Calculated defect formation energy, density of states near the Fermi level, outward shift of the neighbours and maximum shift of a host atom are given for 8 hafnium vacancies. The calculations used PBEsol and were run in the unnamed code.

```
crystal   crystal structure                                                defect  defect formation energy (eV)  DOS within 0.4 eV of the Fermi level (states/eV per atom)  mean outward shift of neighbours (Å)  max. shift of a host atom (Å)
HfPd3              P6_3/mmc            Hf vacancy (site 2 of 2), cell of 31 atoms                         5.535                                                      0.365                                −0.009                          0.074
HfTiSi4              P2_1/m                          Hf vacancy, cell of 23 atoms                         3.385                                                      0.300                                −0.114                          0.184
Hf2CO                  R-3m                          Hf vacancy, cell of 27 atoms                         2.488                                                      0.248                                 0.108                          0.157
Hf3P2                  Pnma            Hf vacancy (site 1 of 3), cell of 39 atoms                         3.080                                                      0.472                                −0.005                          0.111
Hf2Ti5N7               C2/m                          Hf vacancy, cell of 27 atoms                         3.495                                                      0.351                                 0.051                          0.174
HfTiSiGe                 Pm  Hf vacancy (next to 3 Ge and 4 Si), cell of 31 atoms                         2.817                                                      0.454                                −0.150                          0.272
Hf2Mn                 Fd-3m            Hf vacancy (6-fold site), cell of 23 atoms                         3.073                                                      1.016                                −0.135                          0.135
Hf3Al4C6               R-3m            Hf vacancy (site 1 of 2), cell of 51 atoms                         8.991                                                      0.241                                 0.082                          0.143
```

There is a tendency for the outward shift of the neighbours to be smaller in crystals whose density of states near the Fermi level is higher, with some exceptions. A counterexample is the Hf vacancy in Hf3P2 against the Hf vacancy in HfTiSi4: its density of states near the Fermi level is higher (0.472 states/eV per atom against 0.300 states/eV per atom), but its outward shift of the neighbours of −0.005 Å is larger than the −0.114 Å of the Hf vacancy in HfTiSi4. Of the crystals listed, the Hf vacancy in Hf2Mn has the highest density of states near the Fermi level, at 1.016 states/eV per atom, and the Hf vacancy in Hf3Al4C6 the lowest, at 0.241 states/eV per atom. Only neutral defects are considered. Atoms are exchanged with the pure elements.